## Computed surface energy relative to the bulk and H2, minimum direct gap and electron affinity for films that contain germanium

Below are the surface energy relative to the bulk and H2, minimum direct gap and electron affinity of 8 films that contain germanium, obtained from PBEsol calculations in VASP.

<table>
<tr><th>crystal</th><th>crystal structure</th><th>film</th><th>surface energy against bulk and H2 (J/m²)</th><th>minimum direct gap (eV)</th><th>electron affinity (eV)</th></tr>
<tr><td>GeSn(10-10)</td><td>wurtzite</td><td>11.2 Å, H-capped</td><td>0.4</td><td>0.416</td><td>3.94</td></tr>
<tr><td>SiGe(100)</td><td>Iba2</td><td>6.8 Å, H-capped</td><td>0.2</td><td>0.822</td><td>3.71</td></tr>
<tr><td>SiGe4(100)</td><td>C2/m</td><td>17.2 Å, H-capped</td><td>0.4</td><td>0.862</td><td>3.77</td></tr>
<tr><td>Si5Ge(100)</td><td>I-4m2</td><td>7.7 Å, H-capped</td><td>0.2</td><td>1.074</td><td>3.59</td></tr>
<tr><td>SiGe2Sn3(11-20)</td><td>P3m1</td><td>6.4 Å, H-capped</td><td>0.3</td><td>1.297</td><td>3.68</td></tr>
<tr><td>SiGe2Sn(11-20)</td><td>R3m</td><td>6.2 Å, H-capped</td><td>0.2</td><td>1.375</td><td>3.43</td></tr>
<tr><td>SiGe4Sn(100)</td><td>Imm2</td><td>4.1 Å, H-capped</td><td>0.3</td><td>1.436</td><td>3.41</td></tr>
<tr><td>SiGe2(11-20)</td><td>P3m1</td><td>4.0 Å, H-capped</td><td>0.3</td><td>2.059</td><td>2.88</td></tr>
</table>

The minimum direct gap broadly decreases as the electron affinity increases across the table. Compared with SiGe(100), SiGe4(100) has a larger electron affinity (3.77 eV against 3.71 eV) but a larger minimum direct gap (0.862 eV against 0.822 eV), contrary to the trend. The minimum direct gap ranges from 0.416 eV for GeSn(10-10) to 2.059 eV for SiGe2(11-20).